Calculated band gaps, crystals that contain lithium

This table holds band gaps of 10 crystals that contain lithium. None of it is measured. I calculated everything with r2SCAN in GPAW. Before computing the values, I relaxed the structures with PBEsol. The mean atomic mass follows from the formula alone.

```
crystal     structure  band gap (eV)  mean atomic mass (u)
LiHfPd2       Heusler           0.00                  99.6
LiGa2Pt       Heusler           0.00                  85.4
Li3Cu      Cu3Au type           0.00                  21.1
LiAl          WC type           0.00                  17.0
LiAl3      Cu3Au type           0.00                  22.0
Li2CuAgS2       P-6m2           0.64                  41.6
Li2P2C         I4/mmm           1.12                  17.6
LiCuCl2        Pmn2_1           2.06                  35.3
LiBeN          P2_1/c           3.20                  10.0
LiI         rock salt           5.01                  66.9
```

Sorting by mean atomic mass gives no clear order in the band gap.